Notes on lattice parameter a and elastic constant C44 in crystals with the half-Heusler structure

Table of lattice parameter a and elastic constant C44, calculated with LDA in VASP, covering 8 crystals with the half-Heusler structure.

```
crystal   a (Å)  C44 (GPa)
AlCuRh   5.5747       6.87
AlCuAg   5.7719       9.03
LiCdN    5.2493      15.75
MgNiSb   5.9587      51.24
ScPdSb   6.2444      62.85
ScPtSb   6.2728      69.74
ScNiSb   5.9810      73.56
ZrPtSi   6.0459      80.18
```

The lattice parameter a broadly follows the elastic constant C44: a higher elastic constant C44 usually comes with a larger lattice parameter a. Compare ScNiSb with ScPdSb: ScNiSb has the higher elastic constant C44 (73.56 GPa against 62.85 GPa) but the smaller lattice parameter a (5.9810 Å against 6.2444 Å). Taking only the 4 crystals that contain antimony gives a mean elastic constant C44 of 64.35 GPa. All other entries give 27.96 GPa. The elastic constant C44 shows no steady trend as one element is swapped for the next down its group (ScNiSb 73.56 GPa, ScPdSb 62.85 GPa, ScPtSb 69.74 GPa). Of all entries, ZrPtSi shows the highest elastic constant C44 (80.18 GPa) and AlCuRh the lowest (6.87 GPa).